This table collects calculated density and volume per atom for 8 crystals that contain tungsten, obtained with PBEsol+D3(BJ) as implemented in GPAW. The mean atomic mass is not a result of the calculations but follows directly from the formula.

```
crystal   structure  density (g/cm³)  mean atomic mass (u)  volume per atom (Å³)
TaW            Cmmm             18.8                 182.4                 16.07
WB2          P6/mmm             13.4                  68.5                  8.46
WC          WC type             16.1                  97.9                 10.10
TiW            Cmmm             12.8                 115.9                 15.07
Co3W     Cu3Au type             13.7                  90.2                 10.94
WMo            Cmmm             15.4                 139.9                 15.12
NbW            Cmmm             14.5                 138.4                 15.90
WSeS          P-3m1              9.3                  98.3                 17.56
```

Where the volume per atom is larger, the mean atomic mass is in most cases higher too. This does not hold for WSeS and WMo. The volume per atom of WSeS is larger (17.56 Å³ against 15.12 Å³), while its mean atomic mass is lower (98.3 u against 139.9 u). For volume per atom, the extremes are WSeS with 17.56 Å³ and WB2 with 8.46 Å³.